## Table of effective hole mass, mean nearest-neighbour distance and density for crystals of three elements

Listed below are 9 crystals of three elements together with their effective hole mass, mean nearest-neighbour distance and density. All values were calculated with PBE using Quantum ESPRESSO.

```json
[
  {"crystal": "Ca2PbCl6", "structure": "P-3m1", "hole mass (mₑ)": 1.33, "mean nearest-neighbour distance (Å)": 2.906, "density (g/cm³)": 3.4},
  {"crystal": "CsKSe3", "structure": "Cmc2_1", "hole mass (mₑ)": 2.42, "mean nearest-neighbour distance (Å)": 2.841, "density (g/cm³)": 3.8},
  {"crystal": "Hf2SN2", "structure": "P6_3/mmc", "hole mass (mₑ)": 0.44, "mean nearest-neighbour distance (Å)": 2.265, "density (g/cm³)": 9.6},
  {"crystal": "Al6As5P", "structure": "Cm", "hole mass (mₑ)": 0.24, "mean nearest-neighbour distance (Å)": 2.442, "density (g/cm³)": 3.4},
  {"crystal": "Sc3InN4", "structure": "R-3m", "hole mass (mₑ)": 0.40, "mean nearest-neighbour distance (Å)": 2.266, "density (g/cm³)": 5.4},
  {"crystal": "AlGa2P3", "structure": "I-4m2", "hole mass (mₑ)": 0.25, "mean nearest-neighbour distance (Å)": 2.382, "density (g/cm³)": 3.4},
  {"crystal": "Zr3HfS8", "structure": "P1", "hole mass (mₑ)": 0.48, "mean nearest-neighbour distance (Å)": 2.544, "density (g/cm³)": 4.7},
  {"crystal": "MgZn3O4", "structure": "Cm", "hole mass (mₑ)": 0.67, "mean nearest-neighbour distance (Å)": 1.993, "density (g/cm³)": 4.8},
  {"crystal": "Sc2Si2O7", "structure": "C2/m", "hole mass (mₑ)": 3.29, "mean nearest-neighbour distance (Å)": 1.723, "density (g/cm³)": 3.3}
]
```

When the effective hole mass and the density are compared across the table, no consistent relation is found. Among the listed crystals, the density is highest for Hf2SN2, at 9.6 g/cm³, and lowest for Sc2Si2O7, at 3.3 g/cm³.